The table below lists the distance to the site's neighbours and change in volume per atom of 10 point defects in crystals that contain cadmium, all calculated with PBEsol in the unnamed plane-wave code.

| crystal | crystal structure | defect | mean distance to neighbours (Å) | change in volume (%) |
|---|---|---|---|---|
| KCdSb | P4/nmm | Ge-doped, cell of 24 atoms | 2.79 | −1.67 |
| CdTe | P3_121 | Zn-doped, cell of 24 atoms | 2.68 | −1.53 |
| CdS | zinc blende | Cr-doped, cell of 32 atoms | 2.35 | −1.23 |
| Mg2ZnCd3O6 | Cm | Ag-doped, cell of 24 atoms | 2.18 | −1.22 |
| ZnCd5Hg2Se8 | Cm | S-doped, cell of 32 atoms | 2.54 | −0.81 |
| Zn5CdTeSe5 | Cm | 6.67% Cu | 2.40 | −0.81 |
| Ga4CdBi4S | Cm | Zn-doped, cell of 30 atoms | 2.67 | −0.73 |
| Sc6InCd | P-6m2 | Zn-doped, cell of 48 atoms | 3.10 | −0.69 |
| Zn2Cd2SeS3 | R3m | Hg-doped, cell of 48 atoms | 2.52 | 0.12 |
| Ga4CdSb4Se | R3m | Bi-doped, cell of 40 atoms | 2.75 | 0.78 |

The distance to the site's neighbours does not follow the change in volume per atom in any obvious way here.